### Computed values of density and volume per atom for crystals of two elements

Calculations with PBEsol in VASP give the density and volume per atom listed below for 10 crystals of two elements. The mean atomic mass is given by the formula of each crystal and does not come from the calculations.

| crystal | mean atomic mass (u) | density (g/cm³) | volume per atom (Å³) |
|---|---|---|---|
| Si5Sn3 (P-4m2) | 62.07 | 4.12 | 25.034 |
| CuO (P6_3/mmc) | 39.77 | 5.26 | 12.548 |
| La2O3 (Pbcn) | 65.16 | 6.45 | 16.778 |
| VO (Pm-3m) | 33.47 | 5.72 | 9.716 |
| FeRh (CsCl type) | 79.38 | 10.12 | 13.022 |
| YGa3 (P6_3/mmc) | 74.52 | 6.65 | 18.614 |
| Pt5Mo (P-62m) | 178.56 | 19.77 | 14.996 |
| LaPb2 (P6/mmm) | 184.44 | 10.02 | 30.570 |
| ZnRh (CsCl type) | 84.14 | 10.61 | 13.170 |
| Ni3Ru5 (Pmm2) | 85.18 | 11.43 | 12.374 |

The density broadly follows the mean atomic mass: where the mean atomic mass is higher, the density is mostly higher too. The tendency does not hold for every pair. For Si5Sn3, the mean atomic mass is higher than for VO (62.07 u and 33.47 u), but the density is lower (4.12 g/cm³ and 5.72 g/cm³). That Si5Sn3 is less dense than VO while having heavier atoms is explained by the space they take up: the volume per atom is 25.034 Å³ for Si5Sn3 and 9.716 Å³ for VO. A further exception is LaPb2. Its mean atomic mass of 184.44 u is higher than the 84.14 u of ZnRh, yet its density, 10.02 g/cm³, is lower than that of ZnRh (10.61 g/cm³). The lower density of LaPb2 compared with ZnRh arises because its atoms occupy more room (30.570 Å³ against 13.170 Å³ per atom). This outweighs their greater mass. Of all crystals listed, Pt5Mo has the highest density (19.77 g/cm³), while Si5Sn3 has the lowest (4.12 g/cm³).